Films with (110) faces: ionisation energy, electron affinity and minimum direct gap

Table below has 6 films with (110) faces. Columns: ionisation energy, electron affinity and minimum direct gap. All values calculated with PBEsol+D3(BJ) in PySCF 2.15.1. Structures were relaxed beforehand with a different method, PBEsol.

```
crystal	crystal structure	film	ionisation energy (eV)	electron affinity (eV)	minimum direct gap (eV)
GeS2(110)	I-42d	7.9 Å	6.3	4.425	1.89
AlP(110)	zinc blende	7.7 Å	6.0	4.670	1.72
InAgS2(110)	I-42d	8.2 Å	5.9	4.696	1.18
CdSe(110)	zinc blende	12.9 Å	5.7	4.571	1.10
CsCl(110)	rock salt	4.9 Å	5.6	1.163	4.40
InP(110)	zinc blende	4.2 Å	5.4	3.716	1.91
```

Electron affinity runs from 1.163 eV for CsCl(110) up to 4.696 eV for InAgS2(110). Most crystals here follow one pattern. The larger the electron affinity, the smaller the minimum direct gap. A few break it. One case that does not fit: AlP(110) against CdSe(110). The electron affinity of AlP(110) is larger (4.670 eV against 4.571 eV). Its minimum direct gap is larger (1.72 eV against 1.10 eV).